**Outward shift of the neighbours, maximum shift of a host atom and defect formation energy across germanium vacancies**

The table below lists 12 germanium vacancies with their outward shift of the neighbours, maximum shift of a host atom and defect formation energy, all calculated with PET-OMat-S in UPET.

| crystal | crystal structure | defect | mean outward shift of neighbours (Å) | max. shift of a host atom (Å) | defect formation energy (eV) |
|---|---|---|---|---|---|
| Si5Ge8Sn3 | Cm | Ge vacancy (site 5 of 8), cell of 31 atoms | −0.520 | 2.20 | 2.21 |
| Si2GeC | P3m1 | Ge vacancy (site 3 of 3), cell of 35 atoms | −0.482 | 0.55 | −1.15 |
| Si6GeSn | R3m | Ge vacancy, cell of 31 atoms | −0.409 | 1.28 | 2.28 |
| Si7Ge5 | P3m1 | Ge vacancy (site 4 of 5), cell of 35 atoms | −0.359 | 0.61 | 3.48 |
| Ge | P6_3/mmc | Ge vacancy, cell of 47 atoms | −0.339 | 0.37 | 2.43 |
| Si5GeSn2 | Cmm2 | Ge vacancy, cell of 31 atoms | −0.313 | 0.54 | 2.05 |
| Si3Ge | P3m1 | Ge vacancy, cell of 35 atoms | −0.288 | 0.36 | 3.45 |
| SiGe13 | R3m | Ge vacancy (site 4 of 13), cell of 41 atoms | −0.272 | 0.29 | 2.44 |
| Si5Ge | P3m1 | Ge vacancy, cell of 23 atoms | −0.158 | 0.24 | 3.41 |
| CoNi3Si3Ge | Pm | Ge vacancy, cell of 31 atoms | −0.023 | 0.11 | 1.71 |
| Ge3N4 | P6_3/m | Ge vacancy, cell of 41 atoms | 0.000 | 0.26 | 8.84 |
| Si2GeO6 | C2 | Ge vacancy, cell of 35 atoms | 0.006 | 0.21 | 12.44 |

The outward shift of the neighbours ranges from −0.520 Å for the Ge vacancy in Si5Ge8Sn3 up to 0.006 Å for the Ge vacancy in Si2GeO6. The maximum shift of a host atom and the outward shift of the neighbours tend to move in opposite directions in this table. The Ge vacancy in Si6GeSn has a larger maximum shift of a host atom than the Ge vacancy in Si2GeC (1.28 Å vs. 0.55 Å), yet the outward shift of the neighbours of the Ge vacancy in Si6GeSn is larger: −0.409 Å vs. −0.482 Å. The 3 crystals that contain tin have a mean outward shift of the neighbours of −0.414 Å, against −0.213 Å for the rest. All defects here are neutral. Their energies refer to atoms exchanged with the pure elements.